## A look at substitution energy, distance to the site's neighbours and change in volume per atom across iodine-doped crystals

We calculated substitution energy, distance to the site's neighbours and change in volume per atom for 9 iodine-doped crystals with PBEsol, using the unnamed code, and put the results in the table below.

| crystal | crystal structure | defect | substitution energy (eV) | mean distance to neighbours (Å) | change in volume (%) |
|---|---|---|---|---|---|
| Mg2ZnCdSe4 | I-42m | I-doped, cell of 32 atoms | 1.40 | 2.9169 | 3.04 |
| V5S4 | I4/m | I-doped, cell of 27 atoms | 3.05 | 2.6510 | 2.69 |
| Mg2GaCuSe4 | I-42m | I-doped, cell of 40 atoms | 1.29 | 2.8233 | 2.32 |
| CuBSe2 | I-42d | I-doped, cell of 32 atoms | 2.20 | 2.4369 | 2.09 |
| MnTe | Cmcm | I-doped, cell of 32 atoms | 0.29 | 2.9262 | 1.93 |
| TiSe | NiAs type | I-doped, cell of 36 atoms | 2.10 | 2.7237 | 1.40 |
| CdCu2SnTe2Se2 | Fmm2 | I-doped, cell of 32 atoms | 0.08 | 2.8327 | 1.09 |
| Sb3Te2 | R-3m | I-doped, cell of 65 atoms | −0.57 | 3.3258 | 0.73 |
| Pt3Te4 | R-3m | I-doped, cell of 28 atoms | 0.40 | 2.7556 | 0.47 |

Of all the crystals listed, I-doped V5S4 comes out with the highest substitution energy, 3.05 eV, while I-doped Sb3Te2 has the lowest, −0.57 eV. Crystals with a larger distance to the site's neighbours mostly have a lower substitution energy.

One exception is I-doped Mg2ZnCdSe4 against I-doped Pt3Te4: I-doped Mg2ZnCdSe4 has the larger distance to the site's neighbours (2.9169 Å versus 2.7556 Å), but its substitution energy is higher, 1.40 eV versus 0.40 eV. Of the crystals listed, 4 contain tellurium. Their substitution energy averages 0.05 eV, against 2.01 eV for the remaining ones. If you only looked at distance to the site's neighbours, you'd call I-doped TiSe (2.7237 Å) and I-doped Pt3Te4 (2.7556 Å) alike. Their substitution energy of 2.10 eV and 0.40 eV says otherwise.

All defects are taken as neutral. Their energies refer to exchanging atoms with the pure elements.